# Crystals that contain yttrium, calculated band gap and effective hole mass

In the table below, 6 crystals that contain yttrium are listed together with their band gap and effective hole mass, which were calculated with PBE using FLEUR. The values of the mean atomic mass follow directly from the chemical formula and are not calculated results.

```
crystal	mean atomic mass (u)	band gap (eV)	hole mass (mₑ)
YGa4N5 (Immm)	43.8	0.403	0.3
Y4GaN5 (R-3m)	49.5	0.591	0.5
Y2Te2Se (P-6m2)	102.4	0.625	0.2
Y4AlInN6 (Pmmm)	48.5	0.995	0.4
KYS2 (R-3m)	48.0	2.358	0.6
LuYO3 (P3m1)	62.4	4.182	0.9
```

As a rule, the crystals with the larger effective hole mass are also those with the larger band gap. This does not hold for YGa4N5 and Y2Te2Se. The effective hole mass of YGa4N5 is larger (0.3 mₑ against 0.2 mₑ), but its band gap is smaller (0.403 eV against 0.625 eV). Averaged over the 3 crystals that contain nitrogen, the band gap is 0.663 eV, and averaged over the others, 2.388 eV. LuYO3 is found to have the largest band gap in the table (4.182 eV), while YGa4N5 has the smallest (0.403 eV).